The table lists the density of states near the Fermi level, change in volume per atom and distance to the site's neighbours of 10 point defects in crystals that contain ruthenium, calculated with PBEsol in the unnamed code.

```
crystal      crystal structure                                                               defect  DOS within 0.4 eV of the Fermi level (states/eV per atom)  change in volume (%)  mean distance to neighbours (Å)
ThRu2B2                   Fddd                                                               25% Fe                                                        0.4                -3.680                            1.986
Ru2B3                 P6_3/mmc                                           Fe-doped, cell of 40 atoms                                                        0.2                -0.971                            2.109
BaRu2As2                I4/mmm                                            P-doped, cell of 25 atoms                                                        0.4                -0.687                            2.292
Al3Ru4Mo                I4/mmm                                           Cu-doped, cell of 32 atoms                                                        0.4                -0.083                            2.623
Co3Ru2Si5               P4/mmm                                           Ir-doped, cell of 40 atoms                                                        0.5                 1.383                            2.639
AlRu                 CsCl type                                           Ti-doped, cell of 32 atoms                                                        0.7                 1.057                            2.696
Ru                         hcp                                                             4.17% Ag                                                        0.9                 0.881                            2.707
Al6Cu3IrRu4               Amm2                                                             8.33% Ga                                                        0.5                 0.126                            2.754
Ga4Ru3                    C2/m  Hg-doped, −0.5% biaxial strain in the (100) plane, cell of 35 atoms                                                        0.7                 0.412                            2.792
Al12CuRu                  Amm2                                           Ga-doped, cell of 56 atoms                                                        0.4                 0.048                            2.841
```

Range of the change in volume per atom: from -3.680 % for ThRu2B2 with 25% Fe to 1.383 % for Ir-doped Co3Ru2Si5. In most cases, the change in volume per atom is larger where the density of states near the Fermi level is higher. Ru with 4.17% Ag runs against this: its density of states near the Fermi level is higher than that of Ir-doped Co3Ru2Si5 (0.9 states/eV per atom against 0.5 states/eV per atom), yet its change in volume per atom is smaller (0.881 % against 1.383 %).